I ran WC calculations in Quantum ESPRESSO 7.5 for 8 crystals with the spinel structure that contain oxygen and collected their mean nearest-neighbour distance, density and band gap in the table below. The mean atomic mass needs no calculation beyond the formula itself.

\begin{tabular}{lrrrr}
\hline
crystal & mean nearest-neighbour distance (Å) & density (g/cm³) & band gap (eV) & mean atomic mass (u) \\
\hline
In2CdO4 & 2.19 & 6.95 & 0.930 & 58 \\
ZnIn2O4 & 2.07 & 6.72 & 1.239 & 51 \\
Mg2SnO4 & 2.01 & 4.83 & 1.951 & 33 \\
CdAl2O4 & 1.97 & 5.16 & 2.654 & 33 \\
Mg2GeO4 & 1.87 & 4.35 & 3.206 & 26 \\
ZnAl2O4 & 1.92 & 4.57 & 3.905 & 26 \\
Na2MoO4 & 1.96 & 3.60 & 4.425 & 29 \\
Na2WO4 & 1.97 & 5.09 & 4.906 & 42 \\
\hline
\end{tabular}

In2CdO4 has the largest mean nearest-neighbour distance in the table, 2.19 Å, and Mg2GeO4 has the smallest mean nearest-neighbour distance, 1.87 Å. On the whole, the mean atomic mass is higher where the mean nearest-neighbour distance is larger. I note Mg2SnO4 against Na2WO4 as an exception: the mean nearest-neighbour distance is 2.01 Å vs. 1.97 Å, so the mean nearest-neighbour distance of Mg2SnO4 is larger, while its mean atomic mass, 33 u, is lower than the 42 u I get for Na2WO4.